**Calculated minimum optical phonon frequency, volume per atom, band gap and maximum zone-centre phonon frequency without LO shift of crystals of space group Pmm2 that contain tin**

Calculations with r2SCAN in the unnamed plane-wave code provided the minimum optical phonon frequency, volume per atom, band gap and maximum zone-centre phonon frequency without LO shift of the 10 crystals of space group Pmm2 that contain tin in the table.

```
crystal     min. optical phonon at Γ (cm⁻¹)  volume per atom (Å³)  band gap (eV)  max. phonon at Γ, no LO shift (cm⁻¹)
Ge7Sn                                  61.8                  24.3          0.000                                283.62
SrCaTiSnO6                            −99.6                  12.6          3.607                                824.05
Ge2SnPb                                35.6                  30.3          0.000                                224.83
ZrTiSn2O6                             −70.7                  13.8          1.811                                792.98
Si7Sn                                  87.7                  21.7          0.467                                503.34
KLaSn2O6                               59.2                  13.4          2.283                                761.49
SrTiSnPbO6                            −45.2                  13.0          3.159                                784.92
ZrSn2Pb3O9                            −71.4                  14.0          2.473                                726.24
BaZr2SnO6                              28.0                  14.8          3.148                                696.97
Ca2TiSnO6                              67.8                  12.5          3.361                                816.18
```

For the 7 crystals that contain oxygen, the mean band gap is 2.835 eV. For the remaining crystals it is 0.156 eV. With some exceptions, the crystals with a larger volume per atom are those with a smaller band gap. Compared with ZrTiSn2O6, BaZr2SnO6 has a larger volume per atom (14.8 Å³ against 13.8 Å³) and nevertheless a larger band gap (3.148 eV against 1.811 eV). In this table, a negative frequency represents an imaginary frequency, which shows that the structure is not stable in this configuration.